I computed formation energy and mean nearest-neighbour distance for 9 crystals that contain cadmium with PET-OMat-S, using UPET. The results are in the table. The mean atomic mass column comes straight from the formula. These results say nothing about whether each crystal can actually be made, and some have never left paper.

```
crystal     structure  mean atomic mass (u)  formation energy (eV/atom)  mean nearest-neighbour distance (Å)
CdPbTe2          R-3m                   144                     -0.3464                                3.130
CdPb3Se2S2        R3m                   120                     -0.5309                                2.952
Ba3Cd2As4        C2/m                   104                     -0.8385                                2.929
BaCd2P2         P-3m1                    85                     -0.5944                                2.810
BeCd4Te4Se        R3m                   105                     -0.4199                                2.688
Na4Cd2CS2      P4/mmm                    44                     -0.0835                                2.641
Cd5Se2S3          R3m                    82                     -0.6309                                2.600
ZnCd3Se2S2       Cmm2                    78                     -0.6528                                2.492
BeCdSeS            Cm                    58                     -0.7047                                2.266
```

Crystals with a larger mean nearest-neighbour distance mostly have a higher mean atomic mass too. Compare Na4Cd2CS2 and ZnCd3Se2S2. The mean nearest-neighbour distance of Na4Cd2CS2 is larger (2.641 Å against 2.492 Å), but its mean atomic mass, 44 u, is lower than that of ZnCd3Se2S2, 78 u. The mean nearest-neighbour distance ranges from 2.266 Å for BeCdSeS to 3.130 Å for CdPbTe2.